### Calculated densities of states near the Fermi level of crystals that contain silicon

The table below contains 8 crystals that contain silicon, together with their densities of states near the Fermi level as calculated in FLEUR MaX-R8.1 with WC+SOC. Before these calculations, the structures were relaxed with PBEsol. The column of mean atomic mass requires no calculation, as it is determined by the formula.

```
crystal            mean atomic mass (u)  DOS within 0.2 eV of the Fermi level (states/eV per atom)
PtSi (P4/nmm)                    111.58                                                       0.14
WSi (WC type)                    105.96                                                       0.32
WSi2 (I4/mmm)                     80.00                                                       0.09
PdSi (Pmmn)                       67.25                                                       0.25
ZrFe2Si2 (I4/mmm)                 51.82                                                       0.75
YFe2Si2 (I4/mmm)                  51.35                                                       0.88
MoSi2 (I4/mmm)                    50.71                                                       0.08
NiPd2Si6 (Immm)                   48.89                                                       0.29
```

In this set of crystals, the density of states near the Fermi level does not follow the mean atomic mass in any recognizable way.